The table lists the calculated lattice parameter a and density of states near the Fermi level of 10 crystals with the cubic Laves structure, obtained with LDA in VASP 6.6.1.

| crystal | a (Å) | DOS within 0.2 eV of the Fermi level (states/eV per atom) |
|---|---|---|
| ZrMo2 | 7.491 | 0.5 |
| ScAl2 | 7.463 | 0.6 |
| ThPt2 | 7.703 | 0.8 |
| YAg2 | 7.809 | 0.9 |
| ThIr2 | 7.597 | 0.9 |
| ThNi2 | 7.155 | 0.9 |
| ZrCo2 | 6.741 | 1.2 |
| HfCo2 | 6.697 | 1.3 |
| TiCo2 | 6.486 | 1.3 |
| TaCo2 | 6.588 | 1.5 |

Where the density of states near the Fermi level is higher, the lattice parameter a is mostly smaller. Against this tendency, YAg2 has a higher density of states near the Fermi level than ZrMo2 (0.9 states/eV per atom and 0.5 states/eV per atom) and still a larger lattice parameter a (7.809 Å and 7.491 Å).